# Table of density, band gap and volume per atom across crystals of four elements

Using B1WC in VASP, we computed the density, band gap and volume per atom of 8 crystals of four elements. The table summarizes what came out. The mean atomic mass is listed for reference only. It is taken from the formula and was not calculated.

```
crystal	density (g/cm³)	mean atomic mass (u)	band gap (eV)	volume per atom (Å³)
NaAl2AgSe4 (I-4)	4.173	63	2.769	24.908
MgAg2GeSe4 (I-4)	5.208	79	1.520	25.052
Sn4TeSeS6 (R3m)	4.939	73	1.058	24.483
Sr6Si2SO (C2/m)	3.650	63	1.273	28.663
ScAlGa2O6 (R3)	5.241	31	5.450	9.738
ZnCdSn2O6 (R3)	7.253	51	2.540	11.705
Ba2TaAlO6 (Fm-3m)	7.772	58	5.068	12.362
Ba2TaGaO6 (Fm-3m)	8.063	62	5.424	12.795
```

In most rows, a larger volume per atom is paired with a higher mean atomic mass. Treat this as a tendency, not a rule. A counterexample: Sr6Si2SO (volume per atom 28.663 Å³, mean atomic mass 63 u) and Sn4TeSeS6 (volume per atom 24.483 Å³, mean atomic mass 73 u). The volume per atom of Sr6Si2SO is larger, yet its mean atomic mass is lower. For the 3 crystals that contain selenium, the mean volume per atom comes to 24.814 Å³. For all others it comes to 15.053 Å³. The volume per atom spans a range from 9.738 Å³ for ScAlGa2O6 up to 28.663 Å³ for Sr6Si2SO.